# Calculated formation energy, maximum zone-centre phonon frequency without LO shift and density of crystals of space group P2/m

Each row of the table below is one of 16 crystals of space group P2/m. The columns give the formation energy, maximum zone-centre phonon frequency without LO shift and density, which we calculated with MACE-MPA-0 in MACE.

| crystal | formation energy (eV/atom) | max. phonon at Γ, no LO shift (cm⁻¹) | density (g/cm³) |
|---|---|---|---|
| NaV2S4 | −0.9766 | 331.3 | 3.144 |
| RbYMg4As4 | −0.7492 | 280.2 | 3.802 |
| Y2Sc2AlInAs6 | −0.8749 | 216.9 | 5.306 |
| Cu4SiSnO8 | −1.2151 | 673.2 | 5.889 |
| Al2GaInN4 | −0.4642 | 680.4 | 6.117 |
| Sn4Pb2Se3S3 | −0.4567 | 202.8 | 6.198 |
| Al2CuRh | −0.4707 | 313.1 | 6.628 |
| TiCr2MoN4 | −0.6865 | 460.7 | 6.959 |
| Ni5Si3Ge2 | −0.2213 | 342.2 | 6.976 |
| MgZnPb6Se8 | −0.6024 | 205.8 | 7.442 |
| ZrHf2TiN4 | −1.7686 | 537.8 | 10.071 |
| In4Co7Au | 0.1906 | 235.0 | 10.209 |
| ZrNb2Re | −0.0683 | 217.0 | 10.630 |
| CrNiPdPt | 0.0195 | 225.8 | 12.133 |
| MnFePd3Pt3 | −0.2432 | 204.5 | 13.981 |
| NiPt7 | −0.0252 | 202.6 | 19.427 |

Of all the crystals, NiPt7 had the highest density (19.427 g/cm³), while NaV2S4 had the lowest (3.144 g/cm³). As a rule, a higher density went along with a higher formation energy in this table. The rule was a tendency, and it had exceptions. The trend breaks for ZrHf2TiN4 and Al2GaInN4. Although the density of ZrHf2TiN4 is higher (10.071 g/cm³, compared with 6.117 g/cm³ for Al2GaInN4), the formation energy of ZrHf2TiN4 is lower (−1.7686 eV/atom, compared with −0.4642 eV/atom). Among the crystals, 3 contain platinum. Their mean density was 15.180 g/cm³, while the others had a mean density of 6.875 g/cm³.